# Calculated band gap on the k-point mesh and maximum atomic spin moment of crystals that contain antimony

We calculate the band gap on the k-point mesh and maximum atomic spin moment of 14 crystals that contain antimony with r2SCAN in VASP, and the table below gives the results. Before these calculations, PBE+U relaxes all crystal structures. Zero stands for any gap under 0.1 eV. We take the mean atomic mass from the formula, not from the calculations.

```
crystal              mean atomic mass (u)  gap on the k-point mesh (eV)  max. spin moment of an atom (μB)
Li2Mn3SbO8 (P31c)                   30.60                           0.8                              3.76
Li2Co3SbO8 (R-3m)                   31.46                           1.6                              0.00
Co3BSbO7 (Cm)                       35.11                           0.9                              2.68
Cr2SbO6 (P4_2/mnm)                  35.75                           0.0                              2.57
FeCo4SbO8 (C2/m)                    38.67                           0.3                              4.07
Mn2Cr2Sb2O9 (P-3c1)                 40.09                           0.0                              4.47
Cr6BiSbO12 (F-43m)                  41.74                           0.0                              3.22
RbFe4SbO7 (P6_3mc)                  41.74                           0.0                              3.65
VMnSb2O6 (C2/c)                     44.54                           0.3                              4.46
SrCrSbO4 (Pnma)                     46.48                           1.1                              2.78
RbMnSbO4 (Pnma)                     46.59                           1.0                              4.45
CoSb2O4 (P4_2/mbc)                  52.35                           0.1                              2.66
Ba2NiSbO6 (Fm-3m)                   55.11                           0.0                              1.83
Lu3V2Sb3O14 (C2)                    55.28                           0.0                              2.66
```

- In this table, mean atomic mass and maximum atomic spin moment show no clear relation.
- The maximum atomic spin moment ranges from 0.00 μB for Li2Co3SbO8 to 4.47 μB for Mn2Cr2Sb2O9.
- We split the table into the 4 crystals that contain manganese and the others. The mean maximum atomic spin moment is 4.29 μB for the first group and 2.61 μB for the second.